VASP calculations with LDA give the mean nearest-neighbour distance and elastic constant C33 of the 7 crystals that contain zinc listed here.

```
crystal           mean nearest-neighbour distance (Å)  C33 (GPa)
ScZnAlO4 (R3m)                                 1.9081      327.5
Mg2ZnCdO4 (P3m1)                               1.9712      205.0
MnZn2Ni (P4/mmm)                               2.4771      185.6
Zn2SeS (P4/mmm)                                2.5505      158.0
ZnHg (P4/mmm)                                  2.7798      156.8
Zn5TeSe4 (R3m)                                 2.4291      122.0
ZnCdTe2 (R3m)                                  2.6491       88.1
```

Extremes of mean nearest-neighbour distance: ZnHg at 2.7798 Å and ScZnAlO4 at 1.9081 Å. A larger mean nearest-neighbour distance tends to go with a lower elastic constant C33. An exception is Zn2SeS: its mean nearest-neighbour distance is larger than that of Zn5TeSe4 (2.5505 Å against 2.4291 Å), yet its elastic constant C33 is higher (158.0 GPa against 122.0 GPa).